Here we list 10 crystals of two elements together with their Debye temperature and Poisson's ratio. The values are results of PBEsol calculations that we run in SIESTA 5.4.2. The mean atomic mass needs no calculation, since the formula fixes it.

| crystal | structure | elastic Debye temperature (K) | Poisson's ratio | mean atomic mass (u) |
|---|---|---|---|---|
| AlP | R-3m | 510.6 | 0.2727 | 29 |
| Si5Ge3 | P-43m | 478.3 | 0.2172 | 45 |
| ScGa3 | Cu3Au type | 348.8 | 0.2755 | 64 |
| Na3Bi | P6_3/mmc | 186.6 | 0.2431 | 69 |
| YGa3 | Cu3Au type | 313.4 | 0.2613 | 75 |
| VRu | Imma | 494.6 | 0.3100 | 76 |
| BaO | rock salt | 311.5 | 0.2761 | 77 |
| NbPt | R-3m | 314.7 | 0.3449 | 144 |
| InPt3 | Cu3Au type | 273.8 | 0.3474 | 175 |
| AuPt | P4/mmm | 189.2 | 0.4149 | 196 |

AuPt shows the highest Poisson's ratio in the table, at 0.4149, while Si5Ge3 has the lowest, at 0.2172. Most crystals that have a higher Poisson's ratio also show a higher mean atomic mass. Compare AlP with Na3Bi: AlP has the higher Poisson's ratio, 0.2727 against 0.2431, while its mean atomic mass of 29 u is lower than the 69 u of Na3Bi. ScGa3 and YGa3 likewise go against it. With 0.2755, ScGa3 has a higher Poisson's ratio than YGa3 with 0.2613, yet the mean atomic mass of ScGa3 (64 u) is lower than that of YGa3 (75 u).